# Calculated values for crystals that contain aluminium, volume per atom and formation energy

For 12 crystals that contain aluminium we calculated the volume per atom and formation energy with PBE, using GPAW. The results are collected in the table below.

```
crystal       structure  volume per atom (Å³)  formation energy (eV/atom)
Al4BiP3            Amm2                 23.52                     -0.3630
Al2CuAgS4           I-4                 20.24                     -0.7814
YAl2Si2           P-3m1                 20.15                     -0.3918
Al3CoNiRu          P4mm                 12.53                     -0.6297
AlGa4In3As8          Pm                 25.90                     -0.3104
Al3In3Co2Au2         Pm                 18.04                     -0.1997
TiAl2Mo          P4/mmm                 15.76                     -0.2238
Hf6AlSiC4         P-6m2                 15.08                     -0.8605
AlInMo6            Pm-3                 16.02                     -0.0289
Al3GaAsP3          Amm2                 21.65                     -0.5448
Sr5Al9             R-3m                 25.39                     -0.2580
SrAl2Ga2          P-3m1                 24.78                     -0.1731
```

Of the crystals listed, AlGa4In3As8 has the largest volume per atom (25.90 Å³) and Al3CoNiRu has the smallest volume per atom (12.53 Å³). No clear trend links volume per atom to formation energy in this set of crystals.